# Crystals of space group P4/mmm that contain tungsten: elastic constant C11 and mean nearest-neighbour distance

For 8 crystals of space group P4/mmm that contain tungsten, the elastic constant C11 and mean nearest-neighbour distance given below were calculated at the PBE level using CP2K 2026.2.

| crystal | C11 (GPa) | mean nearest-neighbour distance (Å) |
|---|---|---|
| Ta3W | 316.6 | 2.8334 |
| Nb3W | 251.1 | 2.8303 |
| TaAl6W | 145.3 | 2.7683 |
| WMo3 | 441.7 | 2.7391 |
| PdW | 523.6 | 2.7261 |
| TaRh6W | 444.4 | 2.7256 |
| Re3W | 547.1 | 2.7014 |
| NiW | 484.7 | 2.6612 |

In terms of mean nearest-neighbour distance, Ta3W (2.8334 Å) and NiW (2.6612 Å) mark the two ends of the range. Mean nearest-neighbour distance and elastic constant C11 broadly run against each other in this set, with a larger mean nearest-neighbour distance usually matched by a lower elastic constant C11. The tendency does not hold for Ta3W compared with TaAl6W. Although the mean nearest-neighbour distance of Ta3W is larger, 2.8334 Å as opposed to 2.7683 Å, its elastic constant C11 of 316.6 GPa is higher than the 145.3 GPa of TaAl6W.